**Table of work function and net spin moment per atom for films with (0001) faces that contain silicon**

The table lists 6 films with (0001) faces that contain silicon. For each, it gives the work function and net spin moment per atom. All values were calculated with PBEsol in GPAW.

```
crystal        crystal structure                    film  work function (eV)  net moment per atom (μB)
VWSi4(0001)                    –   9 Å, V at the surface                4.17                      0.15
VSi2(0001)                P6_222                  10.6 Å                4.19                      0.18
NbCrSi4(0001)                  –  9 Å, Cr at the surface                4.57                      0.38
CrSi2(0001)               P6_222                   4.2 Å                4.64                      0.54
Fe6SiSn(0001)                  –  8 Å, Si at the surface                4.69                      1.67
Co3Si(0001)             P6_3/mmc                   3.9 Å                5.02                      1.00
```

Among these crystals, Fe6SiSn(0001) has the largest net spin moment per atom. VWSi4(0001) has the smallest one. The net spin moment per atom tends to follow the work function. Crystals whose work function is larger mostly have a net spin moment per atom that is larger. Not every pair fits. Co3Si(0001) has the larger work function, 5.02 eV compared with 4.69 eV for Fe6SiSn(0001). Its net spin moment per atom, 1.00 μB, is smaller than the 1.67 μB of Fe6SiSn(0001).